# Band gap and electron affinity across a set of films that contain lithium

The workflow computed band gap and electron affinity for 7 films that contain lithium. It used r2SCAN as the method and VASP 6.6.1 as the program. The results are collected in the following table. The crystal structures were relaxed beforehand with PBE.

| crystal | crystal structure | film | band gap (eV) | electron affinity (eV) |
|---|---|---|---|---|
| LiCl(10-10) | wurtzite | 6.8 Å | 6.6 | 1.334 |
| Li2CO3(001) | C2/c | 8.7 Å | 5.8 | 0.594 |
| Li2ZrO3(010) | C2/c | 9.1 Å | 3.5 | 2.151 |
| LiO(11-20) | P6_3/mmc | 7.9 Å | 2.4 | 2.397 |
| LiInTe2(110) | I-42d | 9.2 Å | 2.0 | 3.831 |
| LiBeP(100) | P4/nmm | 9.0 Å | 1.7 | 2.947 |
| Li2NbBiO6(11-20) | R-3 | 10.5 Å | 1.1 | 6.387 |

Sorting by band gap gives a rough picture of the electron affinity. Crystals with a larger band gap mostly have a smaller electron affinity. Compare LiCl(10-10) with Li2CO3(001). The band gap is 6.6 eV for LiCl(10-10) and 5.8 eV for Li2CO3(001), so it is larger for LiCl(10-10). The electron affinity is 1.334 eV for LiCl(10-10) and 0.594 eV for Li2CO3(001), which is larger for LiCl(10-10). The band gap ranges from 1.1 eV for Li2NbBiO6(11-20) to 6.6 eV for LiCl(10-10).